Calculations with LDA, carried out in VASP, yielded the mean nearest-neighbour distance, density and formation energy of the 16 crystals of space group C2/m that contain silicon shown in the table. The column of mean atomic mass is taken from the formulae and does not depend on the calculations.

| crystal | mean nearest-neighbour distance (Å) | density (g/cm³) | mean atomic mass (u) | formation energy (eV/atom) |
|---|---|---|---|---|
| MgSiO3 | 1.694 | 3.4 | 20 | -3.183 |
| Sc2Si2O7 | 1.705 | 3.5 | 23 | -3.569 |
| Y2Si2O7 | 1.736 | 4.1 | 31 | -3.632 |
| CoNi3Si8 | 2.289 | 5.1 | 38 | -0.528 |
| CoNiSi4 | 2.281 | 5.1 | 38 | -0.580 |
| ZrTiSi4 | 2.497 | 4.7 | 42 | -0.693 |
| TiNbSi4 | 2.476 | 5.0 | 42 | -0.580 |
| CoNi2IrSi8 | 2.309 | 6.2 | 49 | -0.539 |
| SiGePb2O8 | 1.865 | 8.1 | 54 | -1.760 |
| HfTiSi4 | 2.492 | 6.4 | 56 | -0.656 |
| ZrHfCo2Ni2Si4 | 2.336 | 7.9 | 62 | -0.869 |
| NbWSi4 | 2.623 | 7.8 | 65 | -0.496 |
| HfCoNiSi2 | 2.332 | 9.1 | 70 | -0.840 |
| WMoSi2Ge2 | 2.610 | 9.6 | 80 | -0.302 |
| W3Si4Ge2 | 2.594 | 10.9 | 90 | -0.281 |
| Ta6AlSiB4 | 2.301 | 12.1 | 99 | -0.458 |

A higher mean atomic mass is in general accompanied by a larger mean nearest-neighbour distance. One departure is seen for Ta6AlSiB4, whose mean atomic mass of 99 u is higher than the 42 u of ZrTiSi4, while its mean nearest-neighbour distance of 2.301 Å is smaller than the 2.497 Å of ZrTiSi4. Likewise, HfCoNiSi2 is found to have a higher mean atomic mass than HfTiSi4, 70 u as opposed to 56 u, while its mean nearest-neighbour distance is nevertheless smaller, with 2.332 Å for HfCoNiSi2 and 2.492 Å for HfTiSi4. The mean nearest-neighbour distance ranges from 1.694 Å for MgSiO3 to 2.623 Å for NbWSi4.